**Volume per atom, maximum zone-centre phonon frequency without LO shift and formation energy of crystals of space group Pnma from calculation**

We calculated the volume per atom, maximum zone-centre phonon frequency without LO shift and formation energy of 15 crystals of space group Pnma with PET-OMat-S, using UPET 0.3.1, and collect the results in the table below.

| crystal | volume per atom (Å³) | max. phonon at Γ, no LO shift (cm⁻¹) | formation energy (eV/atom) |
|---|---|---|---|
| ZnBiS | 27.7 | 289.6 | -0.23 |
| PdGe | 16.6 | 225.6 | -0.45 |
| TaVIr | 15.9 | 307.9 | -0.25 |
| ZnAsS | 22.7 | 297.6 | -0.30 |
| PdSi | 15.1 | 359.4 | -0.53 |
| W3C | 13.2 | 604.9 | 0.17 |
| PtWSi | 14.8 | 426.2 | -0.28 |
| PtGe | 16.8 | 239.3 | -0.46 |
| NiGe | 13.6 | 263.4 | -0.29 |
| ZnSbS | 26.2 | 290.0 | -0.27 |
| Mg3AsN | 15.3 | 544.6 | -0.75 |
| CaCuBi | 24.3 | 201.1 | -0.45 |
| PtSi | 15.3 | 407.5 | -0.67 |
| MnCoN | 9.1 | 453.3 | 0.00 |
| NiReP | 12.1 | 432.2 | -0.26 |

The volume per atom and the maximum zone-centre phonon frequency without LO shift are inversely correlated: where the volume per atom is larger, the maximum zone-centre phonon frequency without LO shift is usually lower. Comparing TaVIr and NiGe shows a deviation from this behaviour, since TaVIr combines a larger volume per atom (15.9 Å³ against 13.6 Å³) with a maximum zone-centre phonon frequency without LO shift that is higher (307.9 cm⁻¹ against 263.4 cm⁻¹).